Computed longitudinal speed of sound, estimated Vickers hardness and band gap in crystals that contain phosphorus

For 12 crystals that contain phosphorus, the longitudinal speed of sound, estimated Vickers hardness and band gap were calculated with r2SCAN+rVV10, using VASP. The values are collected below.

\begin{tabular}{lrrr}
\hline
crystal & longitudinal speed of sound (km/s) & estimated Vickers hardness (GPa) & band gap (eV) \\
\hline
BP (wurtzite) & 11.67 & 26.58 & 1.14 \\
BP (zinc blende) & 11.66 & 26.52 & 1.40 \\
Al3AsP2 (P3m1) & 7.33 & 7.45 & 1.63 \\
Ga3P2N (P3m1) & 6.32 & 8.96 & 0.00 \\
Ga3AsP2 (P3m1) & 5.86 & 8.21 & 1.63 \\
Ga3As2P (I-4m2) & 5.42 & 7.63 & 1.42 \\
Al2In2SbP3 (Pm) & 5.32 & 5.39 & 0.36 \\
GaIn3P4 (P-43m) & 5.23 & 5.92 & 1.26 \\
InP (zinc blende) & 4.94 & 5.11 & 1.07 \\
InP (wurtzite) & 4.93 & 5.09 & 1.13 \\
In4AsPN2 (P-42m) & 4.82 & 5.24 & 0.00 \\
In3As2P (I-4m2) & 4.41 & 4.58 & 0.41 \\
\hline
\end{tabular}

No crystal here has a longitudinal speed of sound above that of BP (wurtzite), which is 11.67 km/s, and none has one below that of In3As2P, which is 4.41 km/s. On the whole, the estimated Vickers hardness rises with the longitudinal speed of sound: where the longitudinal speed of sound is higher, the estimated Vickers hardness tends to be higher too. This does not hold for Al3AsP2 against Ga3AsP2. With 7.33 km/s its longitudinal speed of sound is higher than the 5.86 km/s of Ga3AsP2, but its estimated Vickers hardness is lower: 7.45 GPa compared with 8.21 GPa. Taking only the 6 crystals that contain indium, the mean longitudinal speed of sound comes to 4.94 km/s, against 8.04 km/s for the remaining ones.